Listed in this table are 6 point defects in crystals that contain indium, together with their defect formation energy and maximum gap near the Fermi level. All values were calculated with PBE using CP2K.

| crystal | crystal structure | defect | defect formation energy (eV) | max. gap near the Fermi level (eV) |
|---|---|---|---|---|
| ScAl2InN4 | P2/m | In-on-Al antisite (site 1 of 2), cell of 32 atoms | 4.04 | 1.67 |
| InAlN2 | R3m | N vacancy (next to 3 Al and 1 In), cell of 27 atoms | 3.52 | 1.65 |
| GaIn3N4 | P3m1 | N vacancy (site 2 of 4), cell of 31 atoms | 1.18 | 0.68 |
| Sc5In2N7 | C2/m | N vacancy (next to 1 In and 5 Sc), cell of 41 atoms | 2.79 | 0.55 |
| GaInCu2S4 | I-4 | Cu vacancy (site 1 of 2), cell of 31 atoms | 0.66 | 0.51 |
| In3AsP2 | I-4m2 | As vacancy, cell of 29 atoms | 2.28 | 0.29 |

A tendency is apparent: the defect formation energy is mostly higher in those crystals where the maximum gap near the Fermi level is larger. Compare the N vacancy in GaIn3N4 and the N vacancy in Sc5In2N7: the maximum gap near the Fermi level is larger for the N vacancy in GaIn3N4 (0.68 eV against 0.55 eV), whereas the defect formation energy of the N vacancy in GaIn3N4 is lower (1.18 eV against 2.79 eV). This does not follow the tendency. All defects considered are neutral. Their energies are given for atoms exchanged with the pure elements.